### Crystals of space group I4/m: net spin moments per atom

Below, the table shows the net spin moments per atom of 10 crystals of space group I4/m, as we calculate them with LDA in VASP 6.6.1. Before these calculations, we relax the crystal structures with PBEsol. We do not calculate the mean atomic mass. We take it from the formula of each crystal.

| crystal | net moment per atom (μB) | mean atomic mass (u) |
|---|---|---|
| La2AlRuO6 | 0.10 | 50.19 |
| Sr2ZrRuO6 | 0.20 | 46.35 |
| Sr2CuTeO6 | 0.10 | 46.24 |
| Sr2FePbO6 | 0.31 | 53.43 |
| Sr2NiWO6 | 0.20 | 51.38 |
| Ca2FePbO6 | 0.22 | 43.92 |
| MnCrFe8Si2B4 | 0.67 | 40.82 |
| BaFe2Se4 | 0.00 | 80.70 |
| Sr2CdMoS6 | 0.00 | 57.60 |
| CuPb2TeO6 | 0.10 | 70.15 |

As a rule, the table shows a lower mean atomic mass for crystals whose net spin moment per atom is larger. Sr2FePbO6 does not follow this trend. Its net spin moment per atom is larger than that of Sr2CuTeO6 (0.31 μB against 0.10 μB), but its mean atomic mass is higher (53.43 u against 46.24 u). For the net spin moment per atom, we find a mean of 0.30 μB among the 4 crystals that contain iron and a mean of 0.12 μB among the others.